# Net spin moments per atom of crystals that contain chromium

Below are the net spin moments per atom of 11 crystals that contain chromium. They were calculated with VASP, using r2SCAN. The geometries had been relaxed with a different method, PBE+U, prior to these calculations. Unlike the other columns, the mean atomic mass was obtained from the formula alone.

```
crystal      structure  mean atomic mass (u)  net moment per atom (μB)
K2Cr2Pb2O7         P-3                    55                       0.0
CsYCrO4           Pbcm                    48                       0.0
Li4CrF7          F-43m                    18                       0.2
Cr4CdO9           P4/n                    33                       0.6
Ca2CrAs2O9      P2_1/m                    30                       0.1
CrCuC2O6           R-3                    24                       0.3
Li3Cr2Fe2O8       C2/m                    24                       1.0
RbNbCr3O9       Pmn2_1                    34                       0.4
K2CrI6O18          P-1                    44                       0.1
YCrFeO4             C2                    37                       0.0
LuCrO3            Pnma                    55                       0.0
```

Mean atomic mass and net spin moment per atom tended to move in opposite directions: where the mean atomic mass was higher, the net spin moment per atom was mostly smaller. Cr4CdO9 was an exception when compared with Li4CrF7. Its mean atomic mass was higher, 33 u against 18 u, and yet its net spin moment per atom was larger, 0.6 μB against 0.2 μB.